Calculated lattice parameter a, formation energy and band gap of crystals with the Heusler structure

We calculated the lattice parameter a, formation energy and band gap of 8 crystals with the Heusler structure with OFR2 as implemented in VASP, and the values are collected in the table.

| crystal | a (Å) | formation energy (eV/atom) | band gap (eV) |
|---|---|---|---|
| CsNa2As | 7.6182 | -0.3457 | 1.0 |
| Ta2WMo | 6.4168 | -0.1382 | 0.0 |
| Ta2RuW | 6.3563 | -0.2805 | 0.0 |
| CsNa2Bi | 8.1142 | -0.4076 | 0.4 |
| CsNa2P | 7.4952 | -0.2386 | 1.1 |
| CsNa2Sb | 7.9529 | -0.4480 | 0.9 |
| MnPt2Sn | 6.3757 | -0.3740 | 0.0 |
| TiPd2Sn | 6.3889 | -0.5966 | 0.0 |

In the series CsNa2P 1.1 eV, CsNa2As 1.0 eV, CsNa2Sb 0.9 eV, CsNa2Bi 0.4 eV, where only one element changed down a group, the band gap decreased at each step. The lattice parameter a tended to be larger where the band gap was larger, with some exceptions.

The trend was broken by CsNa2P and CsNa2Bi: although the band gap was larger for CsNa2P (1.1 eV) than for CsNa2Bi (0.4 eV), the lattice parameter a of CsNa2P was smaller, at 7.4952 Å against 8.1142 Å. The mean band gap was 0.9 eV among the 4 crystals that contain sodium and 0.0 eV among those that did not.